Results for the ionisation energy, mean nearest-neighbour distance and energy above the bulk of sheets that contain platinum

We calculated the ionisation energy, mean nearest-neighbour distance and energy above the bulk of 9 sheets that contain platinum with r2SCAN+D3(BJ), using VASP, and collected the results in the table below.

```
crystal,form,ionisation energy (eV),mean nearest-neighbour distance (Å),energy above the bulk (J/m²)
PtSe2,2 layers,5.3,2.51,0.5
Zr2PtSnS8,2 layers,6.8,2.47,0.3
PtSnSe2S2,2 layers,6.1,2.47,0.3
PtSn2S6,2 layers,6.6,2.46,0.3
Pt2Se3S,2 layers,5.4,2.45,0.5
PtSeS,4 layers,5.8,2.44,0.5
HfPtS4,single layer,6.4,2.44,0.3
HfPt2S6,single layer,6.5,2.42,0.3
Pt2SnS6,2 layers,6.5,2.41,0.3
```

A higher ionisation energy was, as a rule, accompanied by a lower energy above the bulk. The ionisation energy ranged from 5.3 eV for PtSe2 to 6.8 eV for Zr2PtSnS8. For the 4 crystals that contain selenium, the mean ionisation energy came to 5.7 eV. For the remaining crystals it came to 6.6 eV.